## Computed formation energy and mean nearest-neighbour distance of crystals of space group Imm2 that contain carbon

Calculations with r2SCAN+rVV10 in the unnamed code supplied the formation energy and mean nearest-neighbour distance shown here for 7 crystals of space group Imm2 that contain carbon. Only the formula is needed for the mean atomic mass, so it is not a result of the calculations.

| crystal | formation energy (eV/atom) | mean atomic mass (u) | mean nearest-neighbour distance (Å) |
|---|---|---|---|
| Mo2Si3C5 | 0.265 | 34 | 1.917 |
| Nb2Si3C5 | 0.074 | 33 | 1.928 |
| ZrV2CN2 | -1.170 | 39 | 2.061 |
| ZrMo2CN2 | -0.720 | 54 | 2.140 |
| Si5Ge4C | 0.132 | 44 | 2.200 |
| ZrNb2CN2 | -1.302 | 53 | 2.208 |
| ZrHf2CN2 | -1.766 | 81 | 2.264 |

ZrHf2CN2 has the largest mean nearest-neighbour distance in the table, at 2.264 Å, and Mo2Si3C5 the smallest, at 1.917 Å. Sorting by mean atomic mass shows a tendency: the higher the mean atomic mass, the larger the mean nearest-neighbour distance, with some departures. Mo2Si3C5 and Nb2Si3C5 run against this tendency: Mo2Si3C5 has the higher mean atomic mass of the two (34 u against 33 u), yet its mean nearest-neighbour distance is smaller (1.917 Å against 1.928 Å).